The table lists the ionisation energy and band gap of 11 films with (11-20) faces, which we calculate with PBE+D3(BJ) in GPAW 26.7.0. The crystal structures stem from an earlier relaxation with PBE.

```json
[
  {"crystal": "Li4CdP2(11-20)", "crystal structure": "R-3m", "film": "10.9 Å", "ionisation energy (eV)": 4.247, "band gap (eV)": 0.9},
  {"crystal": "Cd2Si2BiAs3(11-20)", "crystal structure": "–", "film": "8 Å, Bi at the surface", "ionisation energy (eV)": 4.409, "band gap (eV)": 0.2},
  {"crystal": "GaInSbP(11-20)", "crystal structure": "P3m1", "film": "6.4 Å", "ionisation energy (eV)": 4.785, "band gap (eV)": 0.4},
  {"crystal": "CdSnTe3(11-20)", "crystal structure": "R3m", "film": "8.8 Å", "ionisation energy (eV)": 4.797, "band gap (eV)": 0.8},
  {"crystal": "GaBP2(11-20)", "crystal structure": "P3m1", "film": "8.8 Å", "ionisation energy (eV)": 4.981, "band gap (eV)": 0.6},
  {"crystal": "AlGa2SbAs2(11-20)", "crystal structure": "P3m1", "film": "4.2 Å", "ionisation energy (eV)": 5.059, "band gap (eV)": 1.5},
  {"crystal": "MgSnAs2(11-20)", "crystal structure": "–", "film": "9 Å, As at the surface", "ionisation energy (eV)": 5.082, "band gap (eV)": 0.6},
  {"crystal": "AlGaInAs3(11-20)", "crystal structure": "P3m1", "film": "8.3 Å", "ionisation energy (eV)": 5.092, "band gap (eV)": 1.2},
  {"crystal": "HgCdSe2(11-20)", "crystal structure": "P3m1", "film": "4.4 Å", "ionisation energy (eV)": 5.709, "band gap (eV)": 1.7},
  {"crystal": "ZnS(11-20)", "crystal structure": "wurtzite", "film": "7.7 Å", "ionisation energy (eV)": 6.276, "band gap (eV)": 2.7},
  {"crystal": "Mg2SeS(11-20)", "crystal structure": "P3m1", "film": "10.3 Å", "ionisation energy (eV)": 6.300, "band gap (eV)": 2.9}
]
```

The band gap is largest for Mg2SeS(11-20), at 2.9 eV, and smallest for Cd2Si2BiAs3(11-20), at 0.2 eV. Crystals with a higher ionisation energy mostly have a larger band gap as well. A comparison of GaBP2(11-20) and Li4CdP2(11-20) runs against this tendency. GaBP2(11-20) has the higher ionisation energy of the two (4.981 eV against 4.247 eV), while its band gap (0.6 eV) is smaller than that of Li4CdP2(11-20) (0.9 eV). For the 3 crystals that contain phosphorus, the mean band gap is 0.6 eV, compared with 1.4 eV for the rest.